# Computed work function and density of states near the Fermi level for a set of films with (11-20) faces

Below we give the work function and density of states near the Fermi level for 9 films with (11-20) faces, as calculated with HSE06 in the unnamed code. All calculations use structures that we first relax with r2SCAN.

| crystal | crystal structure | film | work function (eV) | DOS within 0.2 eV of the Fermi level (states/eV per atom) |
|---|---|---|---|---|
| HfCu2P2(11-20) | P-3m1 | 9.4 Å | 4.324 | 0.10 |
| ZrTiC2(11-20) | R-3m | 6.4 Å | 3.441 | 0.12 |
| ZnBe6Ni(11-20) | R-3m | 7.3 Å | 5.032 | 0.21 |
| Hf2Ti2C3N(11-20) | R-3m | 7.9 Å | 3.631 | 0.21 |
| HfTiNbN3(11-20) | P3m1 | 7.7 Å | 3.046 | 0.29 |
| Al6NiCuPt2(11-20) | P3m1 | 8.3 Å | 4.839 | 0.29 |
| PdTe(11-20) | NiAs type | 12.5 Å | 4.816 | 0.35 |
| TaGe2(11-20) | P6_222 | 6.6 Å | 4.173 | 0.37 |
| VMoN2(11-20) | P-6m2 | 4.2 Å | 4.036 | 0.40 |

In this set, the density of states near the Fermi level does not follow the work function in any evident way. The work function ranges from 3.046 eV for HfTiNbN3(11-20) to 5.032 eV for ZnBe6Ni(11-20). We split the table into the 3 crystals that contain titanium and the others. Their mean work function is 3.373 eV and 4.537 eV, respectively.